For each of 15 films that contain germanium, the table shows the mean nearest-neighbour distance and surface energy. These figures were computed with SevenNet-0, using SevenNet 0.13.0.

| crystal | crystal structure | film | mean nearest-neighbour distance (Å) | surface energy (J/m²) |
|---|---|---|---|---|
| CsGeBr3(11-20) | R3m | 16.0 Å | 2.7907 | 0.0 |
| Zn3GeO4(11-20) | R3m | 5.1 Å | 1.9051 | 0.4 |
| BaCo2Ge2(100) | I4/mmm | 7.9 Å | 2.5250 | 0.5 |
| MgGeAs2(110) | I-42d | 8.4 Å | 2.4864 | 0.5 |
| Si3Ge3SnC(010) | Cm | 5.8 Å | 2.1761 | 0.6 |
| LaCuAuGe2(100) | I-4m2 | 6.4 Å | 2.6493 | 0.8 |
| Si3GeC2(100) | C2 | 5.1 Å | 1.9037 | 0.9 |
| FeSiGe(010) | Ima2 | 11.4 Å | 2.3539 | 0.9 |
| NiPtSiGe(100) | Pmn2_1 | 5.3 Å | 2.3463 | 1.0 |
| FeGe(001) | P2_13 | 11.5 Å | 2.3982 | 1.2 |
| Ni2SiGe(010) | Pmn2_1 | 10.8 Å | 2.3456 | 1.3 |
| ZrPtGe(110) | half-Heusler | 4.3 Å | 2.6314 | 1.4 |
| Co2SiGe(001) | P2_1 | 4.5 Å | 2.3283 | 1.5 |
| Ge3N4(0001) | P6_3/m | 7.7 Å | 1.8113 | 1.8 |
| HfMnGe(10-10) | P-62m | 22.6 Å | 2.5690 | 1.9 |

Sorted by surface energy, the crystals show no orderly pattern in their mean nearest-neighbour distances. The mean nearest-neighbour distance is largest for CsGeBr3(11-20), at 2.7907 Å, and smallest for Ge3N4(0001), at 1.8113 Å.